**Tellurium-doped crystals that contain antimony: distance to the site's neighbours and change in volume per atom**

The table lists the distance to the site's neighbours and change in volume per atom of 19 tellurium-doped crystals that contain antimony. All values were calculated with PBE in VASP.

| crystal | crystal structure | defect | mean distance to neighbours (Å) | change in volume (%) |
|---|---|---|---|---|
| La4BiSb3 | Pm-3m | Te-doped, cell of 32 atoms | 3.30 | -0.27 |
| Al7Sb3As4 | R3m | Te-doped, cell of 42 atoms | 2.74 | 0.24 |
| Al4Sb3P | P-43m | Te-doped, cell of 32 atoms | 2.76 | 0.26 |
| OsSb2 | Pnnm | Te-doped, cell of 24 atoms | 2.93 | 0.40 |
| Al3Sb2As | P3m1 | Te-doped, cell of 36 atoms | 2.76 | 0.62 |
| Ga2BiSb | I-42d | Te-doped, cell of 32 atoms | 2.83 | 0.67 |
| Ga2SbP | P3m1 | Te-doped, cell of 36 atoms | 2.73 | 0.76 |
| AlGa3InSb5 | R3m | Te-doped, cell of 30 atoms | 2.89 | 0.82 |
| In3SbAs2 | I-4m2 | Te-doped, cell of 30 atoms | 2.94 | 0.84 |
| Al2Ga2InSb5 | R3m | Te-doped, cell of 30 atoms | 2.88 | 0.96 |
| InSb | zinc blende | Te-doped, cell of 32 atoms | 2.99 | 0.99 |
| Al2GaSb2As | P3m1 | Te-doped, cell of 24 atoms | 2.76 | 1.28 |
| Al6SbAs5 | P3m1 | Te-doped, cell of 48 atoms | 2.73 | 1.28 |
| In3SbP2 | P3m1 | Te-doped, cell of 24 atoms | 2.92 | 1.29 |
| Ga7Sb3P4 | Cm | Te-doped, cell of 28 atoms | 2.75 | 1.34 |
| Ga2InSb3 | P3m1 | Te-doped, cell of 24 atoms | 2.88 | 1.58 |
| Al4SbAs3 | R3m | Te-doped, cell of 32 atoms | 2.74 | 1.82 |
| In3Sb2As | Imm2 | Te-doped, cell of 30 atoms | 2.98 | 2.41 |
| AlGaSbAs | R3m | Te-doped, cell of 28 atoms | 2.79 | 2.73 |

Change in volume per atom and distance to the site's neighbours vary without a clear pattern across the table. For the 9 crystals that contain aluminium, the distance to the site's neighbours averages 2.78 Å. The remaining crystals average 2.92 Å.